The table lists the distance to the site's neighbours and change in volume per atom of 15 point defects in crystals that contain phosphorus, which we calculate with PBEsol in Quantum ESPRESSO 7.5.

| crystal | crystal structure | defect | mean distance to neighbours (Å) | change in volume (%) |
|---|---|---|---|---|
| MgPd5P | P4/mmm | Li-doped, cell of 28 atoms | 2.774 | -0.586 |
| Ta2Nb2P3N | C2 | 8.33% Si | 2.464 | 0.471 |
| In2AsP | Cm | 11.1% Se, −1.5% biaxial strain in the (10-10) plane | 2.723 | 1.339 |
| GaP | I-4m2 | 6.25% Zn, +1.5% biaxial strain in the (001) plane | 2.346 | -0.346 |
| Al2PN | P3m1 | Cd-doped, −2% biaxial strain in the (0001) plane, cell of 36 atoms | 2.182 | 1.590 |
| PdP2 | C2/c | 12.5% Si | 2.301 | 0.155 |
| BeSiP2 | R3m | 14.3% B | 2.021 | -3.054 |
| TaNbP2 | Pmm2 | 12.5% S | 2.516 | -0.436 |
| In3As2P | P3m1 | C-doped, cell of 24 atoms | 2.227 | -3.974 |
| Ga2SbP | R3m | 25% Cd | 2.710 | 1.965 |
| AlGaPN | P3m1 | S-doped, cell of 36 atoms | 2.328 | 0.044 |
| Ga4InP5 | R3m | 25% Zn | 2.355 | -0.915 |
| GaInAsP | P3m1 | 25% Sn | 2.689 | 2.512 |
| In4Sb2AsP | Cm | 25% Si, +3% biaxial strain in the (001) plane | 2.607 | -3.204 |
| Ga3PN2 | R3 | Ge-doped, cell of 24 atoms | 2.195 | 0.895 |

Sorting by the distance to the site's neighbours leaves the change in volume per atom without any clear pattern. The change in volume per atom reaches its maximum for GaInAsP with 25% Sn (2.512 %) and its minimum for C-doped In3As2P (-3.974 %).